For 9 crystals that contain cobalt, we calculated the net spin moment per atom, density of states near the Fermi level and degree of spin polarisation near the Fermi level with LDA, using VASP 6.6.1. The results are given below. The crystal structures had been relaxed with r2SCAN before these calculations. Mean atomic masses are obtained from the formula and are not results of the calculations.

| crystal | net moment per atom (μB) | DOS within 0.2 eV of the Fermi level (states/eV per atom) | degree of spin polarisation (%) | mean atomic mass (u) |
|---|---|---|---|---|
| FeCo2Pd (I4/mmm) | 1.6 | 1.1 | 69.5 | 70 |
| Co7Ni2 (P-31m) | 1.4 | 1.1 | 68.9 | 59 |
| FeCo3Ge (Cmcm) | 1.3 | 1.1 | 56.5 | 61 |
| AlCo2 (P-3m1) | 0.6 | 1.3 | 54.5 | 48 |
| Co3Au3Sn2 (R-3m) | 0.4 | 1.1 | 57.7 | 126 |
| NbCo6Mo (P4/mmm) | 0.4 | 1.2 | 12.0 | 68 |
| NbCo4Mo (C2/m) | 0.4 | 1.5 | 35.9 | 71 |
| TaAlCo2 (Heusler) | 0.4 | 0.9 | 6.6 | 81 |
| Ti2FeCoSb2 (R3m) | 0.1 | 1.1 | 44.5 | 76 |

The net spin moment per atom mostly increases together with the degree of spin polarisation near the Fermi level. Ti2FeCoSb2 departs from this trend. Its degree of spin polarisation near the Fermi level is higher than that of TaAlCo2 (44.5 % against 6.6 %), yet its net spin moment per atom is smaller (0.1 μB against 0.4 μB). A second exception is found for Co3Au3Sn2 and AlCo2. Co3Au3Sn2 has the higher degree of spin polarisation near the Fermi level of the two (57.7 % against 54.5 %), yet its net spin moment per atom is smaller than that of AlCo2 (0.4 μB against 0.6 μB).